We calculated the minimum direct gap, Young's modulus, elastic constant C12 and Poisson's ratio of 9 crystals with the cubic perovskite structure with PBEsol in Quantum ESPRESSO 7.5. The results are collected in the table below.

| crystal | minimum direct gap (eV) | Young's modulus (GPa) | C12 (GPa) | Poisson's ratio |
|---|---|---|---|---|
| TlPbI3 | 1.075 | 16 | 3.8 | 0.35 |
| BaSiO3 | 1.621 | 332 | 156.4 | 0.22 |
| CsPbCl3 | 1.828 | 27 | 8.0 | 0.32 |
| MgTiO3 | 2.281 | 240 | 110.3 | 0.29 |
| CsPbF3 | 2.603 | 46 | 20.1 | 0.33 |
| CsCaH3 | 2.882 | 49 | 10.7 | 0.18 |
| BaZrO3 | 3.360 | 247 | 82.9 | 0.25 |
| CaTlF3 | 4.330 | 67 | 26.8 | 0.31 |
| CsCdF3 | 4.368 | 68 | 38.3 | 0.32 |

Of all crystals in the table, BaSiO3 has the highest elastic constant C12 and TlPbI3 the lowest. The Young's modulus and the elastic constant C12 tend to rise together: a higher Young's modulus usually goes with a higher elastic constant C12. CsCaH3 and CsPbF3 do not follow this tendency. CsCaH3 has the higher Young's modulus (49 GPa against 46 GPa), but its elastic constant C12 is lower (10.7 GPa against 20.1 GPa). If we take the 3 crystals that contain oxygen, their average elastic constant C12 is 116.5 GPa. The remaining crystals average 17.9 GPa.